## Crystals that contain niobium: calculated effective hole mass and band gap

For this numerical experiment the effective hole mass and band gap of 8 crystals that contain niobium were calculated with WC, using SIESTA, and the results are collected in the following table. The geometries entering the calculations had been obtained earlier by relaxation with r2SCAN. Unlike the other columns, the mean atomic mass was not calculated but derived from the formula of each crystal. These results say nothing about whether all of the crystals can be made, and some of them have so far existed only on paper.

```
crystal                mean atomic mass (u)  hole mass (mₑ)  band gap (eV)
Nb2O5 (Pbam)                          37.97            4.00           2.46
Y3NbO7 (Cmcm)                         42.87            1.99           2.84
LaY5Nb2O14 (C2/m)                     45.15            1.95           2.91
La3Y3Nb2O14 (C2)                      49.69            1.71           2.85
Ba3MgNb2O9 (P-3m1)                    51.07            1.22           2.73
La2YNbO7 (Ama2)                       51.97            1.68           2.96
ScNbPb2O6 (Amm2)                      64.83            0.60           2.73
NbRhPb (half-Heusler)                134.34            0.42           0.75
```

Crystals with a higher mean atomic mass tend to have a smaller effective hole mass, although the trend is not strict. An exception to the trend appears when La2YNbO7 is compared with Ba3MgNb2O9. The mean atomic mass of La2YNbO7, 51.97 u, is higher than that of Ba3MgNb2O9, 51.07 u, and still its effective hole mass is larger, 1.68 mₑ against 1.22 mₑ. Of all the crystals listed, Nb2O5 shows the largest effective hole mass (4.00 mₑ) and NbRhPb the smallest (0.42 mₑ).